The table below lists the Poisson's ratio, longitudinal speed of sound and mean nearest-neighbour distance of 8 crystals that contain silver, all calculated with r2SCAN in the unnamed code. Not all of these crystals are known to be makeable. Calculations like these cannot settle that, and some of the crystals exist only on paper.

<table>
<tr><th>crystal</th><th>structure</th><th>Poisson's ratio</th><th>longitudinal speed of sound (km/s)</th><th>mean nearest-neighbour distance (Å)</th></tr>
<tr><td>BaCuAgO2</td><td>C2/c</td><td>0.359</td><td>3.9</td><td>2.028</td></tr>
<tr><td>AgSi2P3</td><td>Cm</td><td>0.291</td><td>6.5</td><td>2.263</td></tr>
<tr><td>Ga2CuAgSe4</td><td>I-4</td><td>0.332</td><td>4.1</td><td>2.451</td></tr>
<tr><td>CuAgIrRu</td><td>P3m1</td><td>0.323</td><td>4.8</td><td>2.639</td></tr>
<tr><td>LiAgGe</td><td>P6_3/mmc</td><td>0.353</td><td>3.9</td><td>2.692</td></tr>
<tr><td>AgIrW2</td><td>Pmm2</td><td>0.312</td><td>5.0</td><td>2.758</td></tr>
<tr><td>TiAlAg</td><td>P3m1</td><td>0.319</td><td>5.3</td><td>2.823</td></tr>
<tr><td>In3Ag3Te5Se</td><td>Cm</td><td>0.336</td><td>3.4</td><td>2.893</td></tr>
</table>

In this table, longitudinal speed of sound and mean nearest-neighbour distance show no clear relation.